A table of 7 crystals of space group Pmmm is given below, with the density of states near the Fermi level, lattice parameter b, net spin moment per atom and lattice parameter a of each. These quantities were computed with TPSS, and VASP was used for the calculations.

| crystal | DOS within 0.2 eV of the Fermi level (states/eV per atom) | b (Å) | net moment per atom (μB) | a (Å) |
|---|---|---|---|---|
| CoNi4PdPt2 | 1.3 | 3.72 | 0.723 | 3.60 |
| MnCoNiPt | 1.2 | 3.64 | 1.350 | 3.64 |
| FeCoNi4Pt2 | 1.0 | 3.64 | 1.057 | 3.63 |
| MnNiPdPt | 0.8 | 3.83 | 1.227 | 3.67 |
| TiCoNiIr | 0.8 | 3.68 | 0.284 | 3.68 |
| NbCoNiIr | 0.5 | 3.72 | 0.185 | 3.71 |
| TaCoNiIr | 0.5 | 3.72 | 0.186 | 3.69 |

- The smallest net spin moment per atom in this set, 0.185 μB, belongs to NbCoNiIr, and the largest net spin moment per atom, 1.350 μB, belongs to MnCoNiPt.
- In general, the net spin moment per atom tends to be larger where the density of states near the Fermi level is higher. This is a tendency, not a strict rule.
- An exception to this tendency is formed by CoNi4PdPt2 and MnNiPdPt. The density of states near the Fermi level of CoNi4PdPt2 is higher (1.3 states/eV per atom against 0.8 states/eV per atom), yet its net spin moment per atom (0.723 μB) is smaller than that of MnNiPdPt (1.227 μB).
- For the 3 crystals that contain iridium, the net spin moment per atom averages 0.218 μB. The remaining crystals average 1.089 μB.